## Band gap on the k-point mesh, volume per atom and maximum atomic spin moment in crystals of space group Cmc2_1 that contain phosphorus

For 11 crystals of space group Cmc2_1 that contain phosphorus, the table gives the band gap on the k-point mesh, volume per atom and maximum atomic spin moment as calculated with PBE+U in VASP 6.6.1. Gaps under 0.1 eV are given as zero. We obtain the mean atomic mass from the formula alone, not from the calculations.

```
crystal   gap on the k-point mesh (eV)  volume per atom (Å³)  mean atomic mass (u)  max. spin moment of an atom (μB)
Ca2FePO6                          1.99                  13.2                  26.3                               4.2
Ca2CrPO6                          1.57                  13.7                  25.9                               2.9
EuAsP9                            1.06                  22.4                  46.0                               6.7
Gd2AgSiP                          0.00                  23.1                  96.3                               6.9
EuGdMgP2                          0.00                  24.2                  79.1                               7.0
Gd2TlP2                           0.00                  24.4                 116.2                               7.1
Eu2ZnP2                           0.00                  24.6                  86.2                               6.7
Eu2ZnSiP                          0.00                  25.5                  85.7                               6.7
Eu2CdP2                           0.44                  26.5                  95.7                               6.7
Eu2AuAsP                          0.00                  26.5                 121.4                               6.7
BaEuPbP2                          0.36                  30.8                 111.7                               6.7
```

BaEuPbP2 has the largest volume per atom in the table, 30.8 Å³, and Ca2FePO6 has the smallest volume per atom, 13.2 Å³. Where the volume per atom is larger, the mean atomic mass tends to be higher too.

Eu2ZnSiP and Gd2AgSiP break the tendency. The volume per atom is larger for Eu2ZnSiP (25.5 Å³, against 23.1 Å³), while the mean atomic mass is lower for Eu2ZnSiP (85.7 u, against 96.3 u). We find a further counterexample in Eu2CdP2 and Gd2TlP2. The volume per atom of Eu2CdP2 is larger (26.5 Å³ compared with 24.4 Å³), but the mean atomic mass of Eu2CdP2 is lower than that of Gd2TlP2, at 95.7 u against 116.2 u. On average, the volume per atom is 25.8 Å³ for the 7 crystals that contain europium and 18.6 Å³ for the others.